Calculations with PBEsol in SIESTA were carried out for 8 crystals that contain barium. The table gives the resulting band gap and formation energy. Unlike the other columns, the mean atomic mass is derived from the formula alone and was not calculated.

```
crystal                 band gap (eV)  formation energy (eV/atom)  mean atomic mass (u)
BaNbSb2 (I4/mmm)                  0.0                      -0.585                 118.4
BaSnS3 (P6_3/mmc)                 0.2                      -1.181                  70.4
Ba2NbSbTe6 (P-3m1)                0.0                      -0.728                 125.5
Ba3ZrPb2O9 (P4/mmm)               0.0                      -2.437                  70.8
BaSrAu10 (P6/mmm)                 0.0                      -0.426                 182.9
Ba2NbAsO6 (P4/mmm)                0.0                      -2.615                  53.8
Ba4Co2Cu4Se3SO4 (Amm2)            0.0                      -1.377                  69.7
BaNbO3 (P6_3/mmc)                 0.0                      -3.003                  55.6
```

In general, the mean atomic mass is higher where the formation energy is higher, with some exceptions. One departure from the trend concerns BaNbSb2 and Ba2NbSbTe6. With a formation energy of -0.585 eV/atom, BaNbSb2 lies above Ba2NbSbTe6 at -0.728 eV/atom, but its mean atomic mass, 118.4 u, is lower than that of Ba2NbSbTe6, 125.5 u. Among the crystals in the table, 4 contain oxygen. Their mean formation energy is -2.358 eV/atom, while that of the rest is -0.730 eV/atom.